**Calculation of distance to the site's neighbours, maximum gap near the Fermi level and change in volume per atom for point defects in crystals that contain sulfur**

This table contains 8 point defects in crystals that contain sulfur. Their distance to the site's neighbours, maximum gap near the Fermi level and change in volume per atom were computed in CP2K with LDA.

```
crystal,crystal structure,defect,mean distance to neighbours (Å),max. gap near the Fermi level (eV),change in volume (%)
Ge6Te5S,P1,"Cu-doped, cell of 24 atoms",2.860,0.290,-3.10
MoS2,R3m,12.5% As,2.513,0.388,-1.09
MoSeS,Pm,"I-doped, cell of 24 atoms",2.771,0.449,2.01
ZnPbS2,R-3m,"Bi-doped, −4.5% biaxial strain in the (0001) plane, cell of 32 atoms",2.590,0.555,-0.58
Sn3SeS5,P3m1,5% Cl,2.739,0.573,1.19
SnS2,CdI2 type,"Al-doped, −1.2% biaxial strain in the (0001) plane, cell of 27 atoms",2.439,0.613,-3.66
ZnCu2GeS4,Pmn2_1,"Si-doped, cell of 32 atoms",2.144,0.754,-0.78
Cd3SeS2,Cmc2_1,5.56% Al,2.353,0.772,-0.34
```

The maximum gap near the Fermi level ranges from 0.290 eV for Cu-doped Ge6Te5S to 0.772 eV for Cd3SeS2 with 5.56% Al. Crystals with a larger maximum gap near the Fermi level tend to have a smaller distance to the site's neighbours. An exception is found in Sn3SeS5 with 5% Cl and MoS2 with 12.5% As: the maximum gap near the Fermi level of Sn3SeS5 with 5% Cl is larger (0.573 eV against 0.388 eV), yet its distance to the site's neighbours is larger (2.739 Å against 2.513 Å).